Listed below are 6 crystals of space group P3m1 that contain nitrogen together with their effective electron mass and lattice parameter a, as calculated with revPBE in SIESTA. It should be kept in mind that the mean atomic mass follows from the formula alone and is not a computed result.

```
crystal,electron mass (mₑ),a (Å),mean atomic mass (u)
YGaN2,0.13,3.5983,47
ZnSiN2,0.21,3.0914,30
InBN2,0.15,3.1088,38
YAlN2,0.24,3.5051,36
YScN2,0.75,3.8821,40
ScInN2,0.21,3.5854,47
```

On the whole, the lattice parameter a is larger in crystals whose mean atomic mass is higher, although not in every case. Compare ScInN2 with YScN2. Although ScInN2 has the higher mean atomic mass (47 u versus 40 u), its lattice parameter a of 3.5854 Å is smaller than that of YScN2, which is 3.8821 Å.